In this example, GPAW 26.7.0 and r2SCAN were used to calculate the minimum direct gaps for 9 crystals of three elements, and the results are collected in the table below. Before these calculations, the crystal structures had been relaxed with PBE. Only the mean atomic mass is not calculated here. It is simply derived from the formula of each crystal.

| crystal | structure | mean atomic mass (u) | minimum direct gap (eV) |
|---|---|---|---|
| NaAlH4 | I4_1/a | 9 | 5.363 |
| Mn2TeSe | P-6m2 | 79 | 1.195 |
| HfGeO4 | P-4m2 | 53 | 1.434 |
| NaLuO2 | I4_1/amd | 57 | 4.537 |
| Ga3InN4 | P-43m | 48 | 1.290 |
| Na2ClF | P4/mmm | 25 | 5.925 |
| LuYO3 | R32 | 62 | 4.840 |
| ZnCdSe2 | P-4m2 | 84 | 1.187 |
| Li2ClF | P4/mmm | 17 | 7.322 |

Next, compare mean atomic mass and minimum direct gap. In this table, a higher mean atomic mass usually goes along with a smaller minimum direct gap. Exceptions do occur, such as LuYO3 compared with Ga3InN4. With 62 u against 48 u, LuYO3 has the higher mean atomic mass, but its minimum direct gap (4.840 eV) is larger than that of Ga3InN4 (1.290 eV). Among these crystals, Li2ClF has the largest minimum direct gap (7.322 eV). The smallest value, 1.187 eV, is found for ZnCdSe2.